Calculations with PBE in Quantum ESPRESSO gave the maximum shift of a host atom, density of states near the Fermi level and outward shift of the neighbours of 14 molybdenum vacancies, which are listed in the table.

```
crystal   crystal structure                                                                  defect  max. shift of a host atom (Å)  DOS within 0.4 eV of the Fermi level (states/eV per atom)  mean outward shift of neighbours (Å)
Mo3B2                P4/mbm                             Mo vacancy (12-fold site), cell of 29 atoms                           0.07                                                       0.51                                -0.040
WMoN2                 P-6m2    Mo vacancy, +1% biaxial strain in the (0001) plane, cell of 35 atoms                           0.15                                                       0.47                                 0.042
WMo                  P4/mmm  Mo vacancy, +0.75% biaxial strain in the (001) plane, cell of 31 atoms                           0.03                                                       0.53                                -0.021
TiMo3N4               P-6m2                              Mo vacancy (site 2 of 2), cell of 31 atoms                           0.14                                                       0.42                                 0.041
TaMoN2                P-3m1                                            Mo vacancy, cell of 35 atoms                           0.16                                                       0.35                                 0.051
GaMo3                 Pm-3n                                            Mo vacancy, cell of 31 atoms                           0.09                                                       0.59                                -0.015
KAgMo2C2              P-6m2                                            Mo vacancy, cell of 23 atoms                           0.20                                                       0.58                                 0.185
WMo3N4                P-6m2                              Mo vacancy (site 1 of 2), cell of 31 atoms                           0.18                                                       0.40                                 0.028
NbMoCN                 P3m1                                            Mo vacancy, cell of 35 atoms                           0.14                                                       0.42                                 0.113
WMoSi3Ge               P4mm                                            Mo vacancy, cell of 23 atoms                           0.08                                                       0.22                                -0.035
RuMo                WC type                                            Mo vacancy, cell of 35 atoms                           0.06                                                       1.02                                -0.031
MoN                P6_3/mmc                              Mo vacancy (site 1 of 2), cell of 31 atoms                           0.18                                                       0.41                                 0.037
Mo2N               P6_3/mmc                                            Mo vacancy, cell of 23 atoms                           0.18                                                       0.68                                 0.064
ZrMoSi                 Fmmm                                            Mo vacancy, cell of 23 atoms                           0.11                                                       0.68                                 0.004
```

Knowing the maximum shift of a host atom of a crystal here gave no clear indication of its density of states near the Fermi level. Of all entries, the Mo vacancy in RuMo had the highest density of states near the Fermi level, at 1.02 states/eV per atom, and the Mo vacancy in WMoSi3Ge the lowest, at 0.22 states/eV per atom.